The table below lists the Debye temperature and maximum zone-centre phonon frequency without LO shift of 8 crystals of space group R3, all calculated with CHGNet 0.3.0 in the chgnet package. Keep in mind that these calculations say nothing about whether every crystal here can actually be made. Some are known only on paper.

| crystal | elastic Debye temperature (K) | max. phonon at Γ, no LO shift (cm⁻¹) |
|---|---|---|
| Sc2TiBiO6 | 350.89 | 504.27 |
| LaScAlBiO6 | 412.34 | 655.75 |
| CrFe3O6 | 503.46 | 559.55 |
| InNi2AsO6 | 425.47 | 594.06 |
| ScFeBi2O6 | 314.83 | 599.49 |
| Ti2CdNiO6 | 426.78 | 614.84 |
| Fe3TeO6 | 320.71 | 583.79 |
| AlFe2BiO6 | 387.98 | 641.94 |

The highest maximum zone-centre phonon frequency without LO shift belongs to LaScAlBiO6, at 655.75 cm⁻¹. At the other end sits Sc2TiBiO6, whose maximum zone-centre phonon frequency without LO shift of 504.27 cm⁻¹ is the lowest in the table. It is worth checking whether maximum zone-centre phonon frequency without LO shift and Debye temperature are related. For these crystals, no clear link can be seen. Even with almost the same maximum zone-centre phonon frequency without LO shift, 594.06 cm⁻¹ for InNi2AsO6 and 599.49 cm⁻¹ for ScFeBi2O6, these two crystals differ clearly in Debye temperature, at 425.47 K and 314.83 K.